Young's modulus and elastic constant C33 of crystals that contain aluminium

The table below lists the Young's modulus and elastic constant C33 of 12 crystals that contain aluminium, all calculated with MACE-MPA-0 in MACE 0.3.16.

<table>
<tr><th>crystal</th><th>Young's modulus (GPa)</th><th>C33 (GPa)</th></tr>
<tr><td>Al3BiO6 (R3)</td><td>215.49</td><td>299</td></tr>
<tr><td>Al5CoNi4 (P4/m)</td><td>199.14</td><td>228</td></tr>
<tr><td>Al7Ir3WMo (P312)</td><td>181.81</td><td>275</td></tr>
<tr><td>YAlOs3Si (P6_3/mmc)</td><td>179.21</td><td>301</td></tr>
<tr><td>Mg2AlIn3O8 (R-3m)</td><td>166.94</td><td>262</td></tr>
<tr><td>LiAlPb2O6 (P-31m)</td><td>158.87</td><td>228</td></tr>
<tr><td>ScAlN2 (P3m1)</td><td>155.19</td><td>201</td></tr>
<tr><td>AlInP2 (P-4m2)</td><td>103.14</td><td>120</td></tr>
<tr><td>Al2Ga5As5P2 (R3m)</td><td>96.42</td><td>142</td></tr>
<tr><td>Al2GaB3As6 (P3m1)</td><td>92.78</td><td>168</td></tr>
<tr><td>AlIn3SbP3 (R3m)</td><td>71.64</td><td>116</td></tr>
<tr><td>Al5Sb4As (I-4)</td><td>67.95</td><td>79</td></tr>
</table>

The elastic constant C33 spans the range from 79 GPa for Al5Sb4As to 301 GPa for YAlOs3Si. A higher Young's modulus is usually found in the crystals with a higher elastic constant C33, although not in every case. The tendency does not hold for YAlOs3Si and Al5CoNi4. The elastic constant C33 of YAlOs3Si is higher, 301 GPa compared with 228 GPa, but its Young's modulus, 179.21 GPa, is lower than that of Al5CoNi4, 199.14 GPa. The mean elastic constant C33 is 126 GPa among the 3 crystals that contain phosphorus and 227 GPa among the rest.